## Minimum direct gap, effective hole mass and formation energy across crystals of space group C2

Using VASP 6.6.1 at the PBEsol level, we have calculated the minimum direct gap, effective hole mass and formation energy of 6 crystals of space group C2, and the table below sets them side by side.

```
crystal      minimum direct gap (eV)  hole mass (mₑ)  formation energy (eV/atom)
Y4N3F3                         1.873            2.31                     −2.5433
K2Hg3Pb2S8                     1.195            0.93                     −0.3802
ZnGa2Te2Se2                    0.928            0.19                     −0.4554
MgCdAs2O7                      2.472            2.28                     −1.5907
Ge3SnO7                        2.020            1.87                     −1.5734
K2Hg3Sn2S8                     1.806            0.93                     −0.5428
```

The table suggests that the effective hole mass generally runs against the formation energy: crystals whose formation energy is higher mostly have an effective hole mass that is smaller. Looking closely, K2Hg3Pb2S8 and ZnGa2Te2Se2 do not fit the pattern. The formation energy is −0.3802 eV/atom for K2Hg3Pb2S8 and −0.4554 eV/atom for ZnGa2Te2Se2, while the effective hole mass is 0.93 mₑ for K2Hg3Pb2S8 and 0.19 mₑ for ZnGa2Te2Se2, so the effective hole mass of K2Hg3Pb2S8 is larger. Of the crystals in the table, K2Hg3Pb2S8 has the highest formation energy, −0.3802 eV/atom, and Y4N3F3 the lowest, −2.5433 eV/atom.